The table below lists the volume per atom, longitudinal speed of sound and formation energy of 8 crystals of space group C2/m that contain oxygen, all calculated with SevenNet-0 in SevenNet 0.13.0.

```
crystal     volume per atom (Å³)  longitudinal speed of sound (km/s)  formation energy (eV/atom)
Al4SiO8                    9.805                                9.45                     -2.9451
Al4GeO8                   10.204                                8.55                     -2.7360
Al4SnO8                   10.882                                7.81                     -2.7120
HfTaRu2O8                 11.686                                6.19                     -2.0912
Sr2ZrNbO6                 13.967                                6.45                     -3.0044
Sr2ZrPbO6                 14.864                                5.63                     -2.5048
LaGdCu2O4                 17.306                                4.89                     -2.3669
Ba2Cu3AgO4                17.730                                3.91                     -1.3267
```

The longitudinal speed of sound and the volume per atom tend to move in opposite directions here. Where the longitudinal speed of sound is higher, the volume per atom is usually smaller. Sr2ZrNbO6 and HfTaRu2O8 go against it. The longitudinal speed of sound of Sr2ZrNbO6 is higher than that of HfTaRu2O8 (6.45 km/s and 6.19 km/s), but the volume per atom of Sr2ZrNbO6 is larger: 13.967 Å³ compared with 11.686 Å³. The highest longitudinal speed of sound here belongs to Al4SiO8, at 9.45 km/s. The lowest longitudinal speed of sound belongs to Ba2Cu3AgO4, at 3.91 km/s. Split the table by whether the crystals contain aluminium: the 3 that do average 8.60 km/s in longitudinal speed of sound, the others 5.41 km/s. Look at Al4SiO8 9.45 km/s, Al4GeO8 8.55 km/s, Al4SnO8 7.81 km/s: one element changes down a group, and the longitudinal speed of sound decreases every time.